A computational survey of density of states near the Fermi level, formation energy and volume per atom in crystals of three elements

The table lists the density of states near the Fermi level, formation energy and volume per atom of 6 crystals of three elements, calculated at the r2SCAN+D3(BJ) level with GPAW 26.7.0.

```
crystal,structure,DOS within 0.2 eV of the Fermi level (states/eV per atom),formation energy (eV/atom),volume per atom (Å³)
TaTeS,P-6m2,1.00,-0.79,22.78
TaTeS,R3m,0.92,-0.83,22.91
Nb2WS6,P-6m2,0.58,-1.17,19.29
Sn2TeSe3,P3m1,0.50,-0.13,26.71
AlPTe4,I222,0.13,-0.07,33.89
Zn2PCl,P-6m2,0.12,-0.40,19.83
```

The volume per atom ranges from 19.29 Å³ for Nb2WS6 to 33.89 Å³ for AlPTe4. In general, the formation energy is higher where the volume per atom is larger, although the relation is not strict.

One departure from the trend concerns TaTeS (R3m) and Zn2PCl: the volume per atom of TaTeS (R3m) is larger (22.91 Å³ versus 19.83 Å³), yet its formation energy (-0.83 eV/atom) is lower than that of Zn2PCl (-0.40 eV/atom). Averaged over the 3 crystals that contain sulfur, the volume per atom is 21.66 Å³. The other crystals average 26.81 Å³.